The following 6 crystals with the rock-salt structure are listed with their melting point and volume per atom, as calculated in VASP with r2SCAN. A machine-learned potential gave a first melting point, which was then corrected to r2SCAN.

```
crystal  melting point (K)  volume per atom (Å³)
CsBr                787.88                49.044
KBr                 907.00                36.074
PbSe               1303.66                29.483
PbS                1327.64                26.662
CaS                2678.56                23.157
MgS                2080.05                17.507
```

As a tendency, melting point is lower in crystals whose volume per atom is larger. Compare CaS and MgS: volume per atom 23.157 Å³ against 17.507 Å³, melting point 2678.56 K against 2080.05 K. Here the larger volume per atom comes with a melting point that is higher. The largest volume per atom belongs to CsBr, at 49.044 Å³. The smallest belongs to MgS, at 17.507 Å³.